In the following table you will find 9 crystals that contain chlorine together with their volume per atom and band gap. All of these numbers were calculated with PBEsol in VASP.

```
crystal    structure  volume per atom (Å³)  band gap (eV)
RbCl            Immm                  35.1            4.9
CsCl       CsCl type                  33.8            5.1
KCl        NiAs type                  30.7            5.0
NaCl     zinc blende                  29.4            4.8
SrCl2       fluorite                  27.6            5.2
Mg2SbCl         R-3m                  24.6            0.0
HCl           I4/mmm                  21.7            2.9
AgCl       CsCl type                  18.5            0.5
BiClO         P4/nmm                  18.5            2.6
```

The largest band gap in the table belongs to SrCl2, at 5.2 eV, and the smallest to Mg2SbCl, at 0.0 eV. As a tendency, the volume per atom and the band gap rise together in this table.

Compare RbCl with SrCl2. Although RbCl has the larger volume per atom, 35.1 Å³ against 27.6 Å³, its band gap of 4.9 eV is smaller than that of SrCl2, 5.2 eV. A further exception is Mg2SbCl. Its volume per atom is larger than that of BiClO (24.6 Å³ against 18.5 Å³), yet its band gap is smaller (0.0 eV against 2.6 eV).